# Computed gap between filled and empty levels and change in volume per atom for a set of point defects in crystals that contain caesium

Calculations with PBE, carried out in Quantum ESPRESSO 7.5, gave the gap between filled and empty levels and change in volume per atom of 14 point defects in crystals that contain caesium shown in the table.

| crystal | crystal structure | defect | gap between filled and empty levels (eV) | change in volume (%) |
|---|---|---|---|---|
| CsHSO4 | P2_1/c | F-doped, cell of 28 atoms | 1.28 | 6.09 |
| CsBe2BO3F2 | R32 | Si-doped, cell of 36 atoms | 1.85 | 2.16 |
| Cs2NaYF6 | Fm-3m | 8.33% S | 0.41 | 8.61 |
| Cs2BiSbO4 | C2 | 6.25% N | 0.46 | 1.06 |
| CsK3Cl4 | C2/m | Ba-doped, cell of 32 atoms | 0.00 | 1.25 |
| Cs2InAgCl6 | Fm-3m | 8.33% Se | 0.00 | 1.36 |
| CsAlH4 | Pnma | Co-doped, cell of 24 atoms | 2.31 | −16.33 |
| CsTlBrCl | P4mm | Pb-doped, cell of 32 atoms | 0.00 | −1.11 |
| Cs4HI2F | Cmmm | Cl-doped, cell of 32 atoms | 2.92 | 2.17 |
| CsK3Hg4Sb4 | P2/m | 12.5% In | 0.00 | 0.60 |
| CsAuI3 | I4/mmm | 8.33% Te | 0.00 | 4.86 |
| CsLiSO4 | P6_3 | Ba-doped, cell of 28 atoms | 0.19 | −0.22 |
| CsHgF3 | cubic perovskite | Ca-doped, cell of 35 atoms | 1.14 | −0.89 |
| CsPbI3 | I4/mcm | 16.7% S | 0.00 | −8.42 |

Within this table, the gap between filled and empty levels could not be predicted from the change in volume per atom. Among these crystals, the change in volume per atom reached its maximum of 8.61 % for Cs2NaYF6 with 8.33% S and its minimum of −16.33 % for Co-doped CsAlH4.